# Films with (10-10) faces: surface energy, mean nearest-neighbour distance and minimum direct gap

The surface energy, mean nearest-neighbour distance and minimum direct gap of 8 films with (10-10) faces are shown below. They were computed with VASP at the r2SCAN level.

```
crystal       crystal structure    film  surface energy (J/m²)  mean nearest-neighbour distance (Å)  minimum direct gap (eV)
GaSb(10-10)            wurtzite   3.8 Å                   0.42                               2.6200                    1.842
InAs(10-10)            wurtzite   3.7 Å                   0.43                               2.5995                    1.719
MgTe(10-10)           NiAs type  10.9 Å                   0.48                               2.9261                    2.096
CdS(10-10)            NiAs type   9.9 Å                   0.58                               2.6893                    1.072
AlAs(10-10)            wurtzite   7.0 Å                   0.75                               2.3964                    2.208
YAuO2(10-10)           P6_3/mmc  15.3 Å                   0.81                               2.0722                    3.035
MgO(10-10)             wurtzite   5.7 Å                   1.47                               1.8910                    3.662
AlN(10-10)             wurtzite  10.8 Å                   2.44                               1.8343                    3.270
```

The mean nearest-neighbour distance ranges from 1.8343 Å for AlN(10-10) to 2.9261 Å for MgTe(10-10). The mean nearest-neighbour distance and the minimum direct gap tend to move in opposite directions. A larger mean nearest-neighbour distance usually goes with a smaller minimum direct gap. Compare MgTe(10-10) and InAs(10-10). The mean nearest-neighbour distance is 2.9261 Å for MgTe(10-10) and 2.5995 Å for InAs(10-10). The minimum direct gap is 2.096 eV for MgTe(10-10) and 1.719 eV for InAs(10-10). So MgTe(10-10) has the larger mean nearest-neighbour distance but the larger minimum direct gap.